The table lists volume per atom and band gap for 8 crystals that contain barium, calculated with PBE in VASP 6.6.1. The mean atomic mass is derived from the formula alone.

| crystal | structure | volume per atom (Å³) | mean atomic mass (u) | band gap (eV) |
|---|---|---|---|---|
| Ba3ZrTiSnO9 | Amm2 | 14.3 | 54.25 | 2.555 |
| BaHf2SnO6 | I-42m | 14.4 | 70.90 | 2.753 |
| BaSr2MgGe2O8 | P-3m1 | 14.4 | 43.58 | 3.701 |
| Ba3Ru2O7 | I4/mmm | 14.8 | 60.51 | 0.000 |
| BaTaInSi2 | Cmmm | 23.5 | 97.85 | 0.000 |
| Ba3Hf3Al2N2 | P-4m2 | 23.8 | 102.94 | 0.000 |
| Ba2CaSbN | P4/mmm | 30.5 | 90.10 | 0.000 |
| Ba2SeO | P3m1 | 37.0 | 92.41 | 1.936 |

- For the 5 crystals that contain oxygen, the mean band gap comes to 2.189 eV. The remaining crystals give 0.000 eV.
- By and large, the crystals with the higher mean atomic mass are those with the smaller band gap.
- Compare Ba2SeO with Ba3Ru2O7. With 92.41 u, Ba2SeO has the higher mean atomic mass (against 60.51 u), yet its band gap of 1.936 eV is larger than the 0.000 eV of Ba3Ru2O7.